Values of mean nearest-neighbour distance and surface energy obtained for films that contain silicon

Calculations with PET-OMat-S in UPET 0.3.1 gave the mean nearest-neighbour distance and surface energy of 6 films that contain silicon, which are collected in the table below.

| crystal | crystal structure | film | mean nearest-neighbour distance (Å) | surface energy (J/m²) |
|---|---|---|---|---|
| WSi2(101) | I4/mmm | 11.9 Å | 2.5825 | 2.109 |
| TiVSi2(100) | Immm | 3.4 Å | 2.5119 | 1.774 |
| TiSi(100) | Pnma | 9.6 Å | 2.4705 | 2.275 |
| Pt2Si(10-10) | P-62m | 5.6 Å | 2.4031 | 1.482 |
| Si2GeSnC2(100) | Imm2 | 4.7 Å | 2.0217 | 1.518 |
| SiC(11-20) | P3m1 | 9.3 Å | 1.7454 | 2.674 |

The values did not reveal any clear connection between the surface energy and the mean nearest-neighbour distance. The highest surface energy in the table was that of SiC(11-20) (2.674 J/m²), and the lowest was that of Pt2Si(10-10) (1.482 J/m²).